Computed transverse speed of sound, elastic constant C44 and density for crystals that contain potassium

We calculated the transverse speed of sound, elastic constant C44 and density of 12 crystals that contain potassium with MACE-MPA-0, using MACE, and list them in the following table.

<table>
<tr><th>crystal</th><th>transverse speed of sound (km/s)</th><th>C44 (GPa)</th><th>density (g/cm³)</th></tr>
<tr><td>CsKI2 (P-3m1)</td><td>1.26</td><td>6.44</td><td>3.3</td></tr>
<tr><td>K2BrCl (P4/mmm)</td><td>1.71</td><td>3.28</td><td>2.6</td></tr>
<tr><td>KInS2 (I4/mcm)</td><td>2.02</td><td>9.18</td><td>3.4</td></tr>
<tr><td>KAs2 (cubic Laves)</td><td>2.12</td><td>19.47</td><td>4.3</td></tr>
<tr><td>K2PdF4 (I4/mmm)</td><td>2.12</td><td>14.46</td><td>3.5</td></tr>
<tr><td>Rb2KTa3O9 (P3m1)</td><td>2.39</td><td>34.52</td><td>7.3</td></tr>
<tr><td>K2NbBiO6 (R3)</td><td>2.41</td><td>20.01</td><td>4.7</td></tr>
<tr><td>KRu2BiO6 (P4/mmm)</td><td>2.82</td><td>57.58</td><td>7.2</td></tr>
<tr><td>KNaH2 (P4/mmm)</td><td>3.16</td><td>13.55</td><td>1.4</td></tr>
<tr><td>K2Si2O5 (I4_1/a)</td><td>3.34</td><td>29.92</td><td>2.3</td></tr>
<tr><td>KLaHf2O6 (P4/mmm)</td><td>3.46</td><td>76.81</td><td>7.5</td></tr>
<tr><td>KLaZr2O6 (P4/mmm)</td><td>3.90</td><td>61.67</td><td>5.2</td></tr>
</table>

In most cases, the higher the elastic constant C44, the higher the density. Exceptions exist. One is K2Si2O5, whose elastic constant C44 of 29.92 GPa is higher than the 9.18 GPa of KInS2, while its density of 2.3 g/cm³ is lower than the 3.4 g/cm³ of KInS2. KNaH2 and CsKI2 likewise deviate from the trend. With 13.55 GPa, the elastic constant C44 of KNaH2 is higher than the 6.44 GPa of CsKI2, but the density of KNaH2 is lower: 1.4 g/cm³ against 3.3 g/cm³. A mean density of 5.7 g/cm³ holds for the 6 crystals that contain oxygen, compared with 3.1 g/cm³ for the remaining ones.